For 8 crystals that contain silver, the table gives the heat capacity at 300 K, Young's modulus and bulk modulus as calculated with PET-OMAD-S in UPET.

| crystal | structure | isobaric heat capacity at 300 K (J/(K·mol of atoms)) | Young's modulus (GPa) | bulk modulus (GPa) |
|---|---|---|---|---|
| ScAlAg2 | Heusler | 24.4 | 79.6 | 97.12 |
| TlAgTe | Pnma | 25.1 | 27.9 | 42.80 |
| AgIr3 | Cu3Au type | 24.7 | 299.4 | 273.25 |
| Mg4AgAu3Sb4 | P-43m | 24.8 | 55.5 | 67.82 |
| Mg4Ag3PdSb4 | P-43m | 24.7 | 56.2 | 66.49 |
| Mg3CdAg4 | Im-3m | 25.0 | 66.5 | 72.93 |
| LiAlAg2 | Heusler | 23.6 | 86.8 | 79.55 |
| Mg2AgAuSb2 | P-4m2 | 24.8 | 50.1 | 65.72 |

No crystal here exceeds TlAgTe in heat capacity at 300 K, and none falls below LiAlAg2. On the whole, a higher heat capacity at 300 K goes with a lower Young's modulus. AgIr3 and ScAlAg2 go against this tendency: AgIr3 has the higher heat capacity at 300 K of the two (24.7 J/(K·mol of atoms) against 24.4 J/(K·mol of atoms)), yet its Young's modulus, 299.4 GPa, is higher than that of ScAlAg2, 79.6 GPa.